**Crystals of space group R3m that contain antimony: calculated mean nearest-neighbour distance and elastic constant C11**

Calculated values of mean nearest-neighbour distance and elastic constant C11 are given below for 11 crystals of space group R3m that contain antimony. All were obtained with SevenNet-l3i5 in SevenNet 0.13.0.

```
crystal	mean nearest-neighbour distance (Å)	C11 (GPa)
Ga5BiSb4	2.684	45.7
GaCdSbSe	2.601	60.1
Bi3Sb5	2.979	63.4
In4SbAs2P	2.670	72.0
In5SbAs3P	2.672	73.5
Al2SbAs	2.551	86.1
Al3BSb3As	2.488	91.7
Al8Sb3AsP4	2.455	102.5
Ga5SbAs3P	2.468	103.8
Al5SbAs3P	2.477	105.8
GaB3Sb2P2	2.106	174.0
```

The highest elastic constant C11 in the table is found for GaB3Sb2P2 (174.0 GPa), the lowest for Ga5BiSb4 (45.7 GPa). The elastic constant C11 and the mean nearest-neighbour distance tend to move in opposite directions, a higher elastic constant C11 usually being accompanied by a smaller mean nearest-neighbour distance. An exception is seen for In5SbAs3P and GaCdSbSe: In5SbAs3P has the higher elastic constant C11 of the two (73.5 GPa against 60.1 GPa), yet its mean nearest-neighbour distance is larger (2.672 Å against 2.601 Å). A further exception is found for Al5SbAs3P and Al8Sb3AsP4: Al5SbAs3P has the higher elastic constant C11 (105.8 GPa against 102.5 GPa), yet its mean nearest-neighbour distance is larger (2.477 Å against 2.455 Å). With one element moved down its group and the rest kept, the elastic constant C11 drops step by step (Al5SbAs3P 105.8 GPa, Ga5SbAs3P 103.8 GPa, In5SbAs3P 73.5 GPa). Among the 6 crystals that contain phosphorus, the elastic constant C11 averages 105.3 GPa, against 69.4 GPa among the others.